# Volume per atom, formation energy and density of crystals that contain fluorine

We calculate the volume per atom, formation energy and density of 11 crystals that contain fluorine. We use PET-MAD-S 1.6+D3(BJ) and run the calculations in UPET. The table below shows the results. We list the mean atomic mass for comparison. It comes from the formula, not from the calculations.

| crystal | mean atomic mass (u) | volume per atom (Å³) | formation energy (eV/atom) | density (g/cm³) |
|---|---|---|---|---|
| BaCa2F6 (P-3m1) | 37 | 15.4 | −4.237 | 3.97 |
| SrF2 (rutile) | 42 | 19.3 | −4.171 | 3.60 |
| KYF4 (R-3m) | 34 | 15.7 | −4.060 | 3.61 |
| MgF2 (rutile) | 21 | 10.7 | −3.883 | 3.22 |
| Mg3ZnF8 (Immm) | 24 | 10.9 | −3.565 | 3.69 |
| MgZnF4 (I4_1md) | 28 | 11.1 | −3.249 | 4.14 |
| RbAgB2F8 (Amm2) | 31 | 15.3 | −2.859 | 3.33 |
| ZrNF (half-Heusler) | 41 | 11.4 | −2.657 | 6.01 |
| SrCdI2F2 (R-3m) | 82 | 25.9 | −2.506 | 5.25 |
| TiMoN2F4 (Amm2) | 31 | 14.5 | −2.144 | 3.55 |
| NaBrF (I4/mmm) | 41 | 18.8 | −1.978 | 3.59 |

The formation energy ranges from −4.237 eV/atom for BaCa2F6 to −1.978 eV/atom for NaBrF. We find no clear link between the mean atomic mass and the formation energy in these crystals.